# Maximum atomic spin moments for a set of crystals that contain aluminium

We calculate the maximum atomic spin moments of 13 crystals that contain aluminium. We use PBE and run the calculations in GPAW. The table below shows the results. The geometries are those relaxed with PBEsol, not with the method used for the values. The formula fixes the mean atomic mass. The calculations do not produce it.

\begin{tabular}{lrrr}
\hline
crystal & structure & mean atomic mass (u) & max. spin moment of an atom (μB) \\
\hline
CeAlSi & I4\_1md & 65 & 0.65 \\
Al7Co & P-6m2 & 31 & 0.46 \\
AlInFe6C2 & Fm-3m & 50 & 1.09 \\
TiAlBi2O6 & I4mm & 59 & 0.38 \\
AlNi6Cu & P4/mmm & 55 & 0.46 \\
Al4CoNi2Rh & Fmm2 & 48 & 0.49 \\
MnAl & P4/mmm & 41 & 1.62 \\
MnAlFeNi & F-43m & 49 & 2.60 \\
MnAl4Ni3 & P4/mmm & 42 & 2.00 \\
AlCo2 & cubic Laves & 48 & 1.24 \\
ZrMn6Al3As3 & P-6m2 & 56 & 1.94 \\
Al4CoCu2Ir & P4mm & 61 & 0.58 \\
AlFe3AuB7 & Pm & 39 & 0.17 \\
\hline
\end{tabular}

The maximum atomic spin moment neither rises nor falls in any clear way with the mean atomic mass here. The maximum atomic spin moment of MnAlFeNi is 2.60 μB. This is the largest value here. The smallest value belongs to AlFe3AuB7, at 0.17 μB. Compare AlNi6Cu with ZrMn6Al3As3. The mean atomic mass is almost equal (55 u and 56 u). The maximum atomic spin moment is not (0.46 μB and 1.94 μB).